# Calculated volume per atom and minimum direct gap of crystals that contain aluminium

The following table covers 7 crystals that contain aluminium. The volume per atom and minimum direct gap given there were calculated in SIESTA with LDA. Unlike the other columns, the mean atomic mass is taken from the formula rather than from the calculations.

| crystal | structure | volume per atom (Å³) | minimum direct gap (eV) | mean atomic mass (u) |
|---|---|---|---|---|
| AlInSbP | R3m | 26.823 | 0.20 | 74 |
| AlIn5N6 | P-4m2 | 14.398 | 0.20 | 57 |
| Al4TeSeS2 | P3m1 | 24.073 | 1.13 | 47 |
| Ga3AlN4 | C2/m | 9.015 | 1.58 | 37 |
| AlO | Immm | 12.206 | 1.84 | 21 |
| YAl2N3 | Immm | 10.356 | 1.88 | 31 |
| Al4AsP3 | P3m1 | 20.766 | 2.01 | 34 |

Crystals with a larger minimum direct gap tend, on the whole, to have a lower mean atomic mass. This does not hold for Al4AsP3 and AlO. The minimum direct gap of Al4AsP3 is larger, at 2.01 eV against 1.84 eV, but its mean atomic mass is higher, at 34 u against 21 u.